Calculated effective electron mass and Young's modulus of crystals that contain oxygen

Calculated values of effective electron mass and Young's modulus are tabulated for 8 crystals that contain oxygen. The method is PBEsol and the program VASP. Bear in mind that some of these crystals exist only on paper, and calculations like these cannot tell whether all of them can be made.

| crystal | electron mass (mₑ) | Young's modulus (GPa) |
|---|---|---|
| Rb2NaTi2AgO6 (C2) | 0.909 | 41.6 |
| HfGeO4 (F-43m) | 0.733 | 52.0 |
| Ca4As2O (I4/mmm) | 0.254 | 106.2 |
| ZrCdO3 (R32) | 0.363 | 113.1 |
| Y2VAsO8 (I-4m2) | 2.132 | 142.6 |
| Ba2HfTiO6 (Amm2) | 2.390 | 234.9 |
| Mg2Al3GaO8 (R-3m) | 0.347 | 240.6 |
| BaSrTiSnO6 (Pmmm) | 0.398 | 252.0 |

No clear link between the effective electron mass and the Young's modulus can be seen here. The effective electron mass ranges from 0.254 mₑ for Ca4As2O to 2.390 mₑ for Ba2HfTiO6.